Calculated maximum atomic spin moment and density of states near the Fermi level for crystals that contain carbon

Each row below is one of 13 crystals that contain carbon, with its maximum atomic spin moment and density of states near the Fermi level as calculated by VASP using TPSS. Before these calculations, the crystal structures had been relaxed with PBE.

```
crystal,structure,max. spin moment of an atom (μB),DOS within 0.2 eV of the Fermi level (states/eV per atom)
Hf4VCN4,R3m,1.183,0.460
Mn6Hg2CN,P4/mmm,3.252,0.568
Ti4Cr2CN,P-3m1,2.394,0.596
LaMn2Ge2C,P4/mmm,0.702,0.608
Hf4Cr2CN,P-3m1,2.595,0.619
VC,WC type,0.620,0.677
Mn6Co2CN,P4/mmm,2.633,0.700
Mn6GaInC2,P4/mmm,2.749,0.701
Cd2Co3Ni3C2,P4mm,0.691,0.748
Mn2FeSiC,P4/mmm,1.089,0.766
Mg2Mn6CN,P4/mmm,2.256,0.871
Mn2GaFeC,P4/mmm,1.842,0.886
Fe4C,Pm-3m,3.056,1.103
```

The highest density of states near the Fermi level in this set belongs to Fe4C (1.103 states/eV per atom). The lowest belongs to Hf4VCN4 (0.460 states/eV per atom). Knowing the maximum atomic spin moment of a crystal here tells you little about its density of states near the Fermi level. If you split the table, the 3 crystals that contain iron come to a mean density of states near the Fermi level of 0.918 states/eV per atom, compared with 0.655 states/eV per atom for the rest.